Here are 8 crystals that contain silicon with their maximum zone-centre phonon frequency without LO shift and phonon-limited resistivity at 300 K. Every value comes from a PBEsol calculation in the unnamed code.

```
crystal,"max. phonon at Γ, no LO shift (cm⁻¹)",resistivity from phonons at 300 K (μΩ cm)
HfMo2SiC4 (P3m1),755.8,175.5
TiNbSi2Ge2 (F222),378.2,13.6
ZrTiSi2Ge2 (F222),387.2,14.6
MoSiGe (I4mm),362.1,17.7
TiV2Si6 (C222),425.8,18.0
WMoSi2Ge2 (Amm2),377.1,18.4
TiNb2Si2 (P4/mbm),486.9,27.4
TiTaSiC3 (Imm2),734.8,23.7
```

HfMo2SiC4 has the highest phonon-limited resistivity at 300 K in the table, 175.5 μΩ cm, while TiNbSi2Ge2 has the lowest, 13.6 μΩ cm. On the whole, the crystals with a higher phonon-limited resistivity at 300 K are also the ones with a higher maximum zone-centre phonon frequency without LO shift. The trend fails for MoSiGe and TiNbSi2Ge2. MoSiGe leads in phonon-limited resistivity at 300 K, 17.7 μΩ cm to 13.6 μΩ cm, and yet its maximum zone-centre phonon frequency without LO shift of 362.1 cm⁻¹ is lower than the 378.2 cm⁻¹ of TiNbSi2Ge2. Split the table: the 3 crystals that contain molybdenum average 70.5 μΩ cm in phonon-limited resistivity at 300 K, the remaining ones 19.5 μΩ cm.